For 16 sheets that contain gallium I computed the mean nearest-neighbour distance and band gap with PBE in GPAW 26.7.0, and the results are collected in the table below.

| crystal | mean nearest-neighbour distance (Å) | band gap (eV) |
|---|---|---|
| AlGa2Sb3Se9 | 2.6643 | 0.572 |
| Al5Ga2InSe8 | 2.4693 | 2.051 |
| GaI3 | 2.8204 | 1.421 |
| Al3Ga5Te2Se2S4 | 2.4045 | 1.688 |
| Ga6TeSe5 | 2.4941 | 1.739 |
| GaInGe2Bi2Se8 | 2.7088 | 0.405 |
| Al3GaSe4 | 2.4682 | 2.006 |
| GaSnSbTe4 | 2.9887 | 0.000 |
| GaAgTeSe | 2.5752 | 0.000 |
| Al5GaSe4S2 | 2.3971 | 2.036 |
| Ga6TeS5 | 2.4036 | 2.119 |
| AlGa3In4Te4Se4 | 2.6423 | 0.513 |
| Al5GaSe3S3 | 2.3754 | 2.041 |
| Ga2Te2Se | 2.7499 | 0.000 |
| Ga6Te6Se2S | 2.6635 | 0.000 |
| GaIn3S4 | 2.4766 | 1.710 |

On the whole, a larger mean nearest-neighbour distance goes along with a smaller band gap in this set. One pair that goes against the trend is GaI3 and GaAgTeSe. The mean nearest-neighbour distance is 2.8204 Å for GaI3 and 2.5752 Å for GaAgTeSe, while the band gap is 1.421 eV and 0.000 eV, so the band gap of GaI3 is larger despite its larger mean nearest-neighbour distance. GaSnSbTe4 has the largest mean nearest-neighbour distance in the table at 2.9887 Å, while Al5GaSe3S3 has the smallest at 2.3754 Å.